### Distance to the site's neighbours, density of states near the Fermi level and change in volume per atom for a set of point defects in crystals that contain silicon

For 7 point defects in crystals that contain silicon I calculated the distance to the site's neighbours, density of states near the Fermi level and change in volume per atom with PBEsol, running the calculations in VASP. The table lists the results.

| crystal | crystal structure | defect | mean distance to neighbours (Å) | DOS within 0.4 eV of the Fermi level (states/eV per atom) | change in volume (%) |
|---|---|---|---|---|---|
| CaSi | Cmcm | Sc-doped, cell of 32 atoms | 3.374 | 0.462 | −1.757 |
| Mo3Si | Pm-3n | 8.33% W | 2.827 | 0.459 | 0.266 |
| PdPtSi2 | Pmc2_1 | 25% Zn | 2.644 | 0.290 | 0.125 |
| Pd2Pt2Si3Ge | Pm | 16.7% Ga | 2.653 | 0.240 | 0.472 |
| SiAs2 | Pa-3 | Te-doped, cell of 24 atoms | 2.668 | 0.229 | 2.350 |
| CoNiSi4 | R-3m | In-doped, cell of 24 atoms | 2.446 | 0.224 | 3.216 |
| Si5Sn3 | P3m1 | 5% Al | 2.513 | 0.163 | 0.771 |

The density of states near the Fermi level and the change in volume per atom tend to run against each other: where the density of states near the Fermi level is higher, the change in volume per atom is mostly smaller. Mo3Si with 8.33% W has a higher density of states near the Fermi level than PdPtSi2 with 25% Zn (0.459 states/eV per atom against 0.290 states/eV per atom), yet its change in volume per atom is larger (0.266 % against 0.125 %). The density of states near the Fermi level hardly differs between Sc-doped CaSi and Mo3Si with 8.33% W, at 0.462 states/eV per atom and 0.459 states/eV per atom, yet the change in volume per atom is −1.757 % for Sc-doped CaSi and 0.266 % for Mo3Si with 8.33% W.